For 15 crystals of space group C2 that contain nitrogen, the table reports volume per atom, band gap and formation energy as obtained from calculations with r2SCAN. These calculations were carried out in VASP. The column of mean atomic masses is derived from the formulas, not from the calculations.

| crystal | mean atomic mass (u) | volume per atom (Å³) | band gap (eV) | formation energy (eV/atom) |
|---|---|---|---|---|
| Ta4Nb2CN2 | 106 | 13.54 | 0.00 | −0.9282 |
| Hf3Ti3Mo2N4 | 77 | 13.65 | 0.00 | −1.1637 |
| Hf5TiMo2N4 | 99 | 14.28 | 0.00 | −1.1395 |
| ZrHfTi2Nb2N6 | 53 | 10.74 | 0.00 | −1.7080 |
| Nb4As3N | 76 | 16.05 | 0.00 | −0.6228 |
| CuAsN2 | 42 | 11.58 | 0.00 | 0.4897 |
| Mg3Zn3In4N8 | 47 | 13.65 | 0.31 | −0.1741 |
| Sc6AlGaN8 | 30 | 10.86 | 0.89 | −1.8042 |
| ScGa2In3N6 | 51 | 11.46 | 1.36 | −0.3470 |
| Sc3Al2InN6 | 32 | 10.62 | 1.72 | −1.4765 |
| Y2ScIn3N6 | 54 | 13.16 | 1.79 | −0.9952 |
| Zr3Si3N8 | 34 | 11.89 | 1.94 | −1.3848 |
| Hf3Si3N8 | 52 | 11.60 | 2.23 | −1.4523 |
| Mg2SiSnN4 | 31 | 12.15 | 2.72 | −0.9287 |
| MgZn3C4N8 | 24 | 13.23 | 3.95 | −0.3352 |

Where the band gap is larger, the mean atomic mass is usually lower. One exception concerns Y2ScIn3N6 and CuAsN2. Of the two, Y2ScIn3N6 has the larger band gap, at 1.79 eV compared with 0.00 eV. Its mean atomic mass of 54 u is nevertheless higher than the 42 u found for CuAsN2.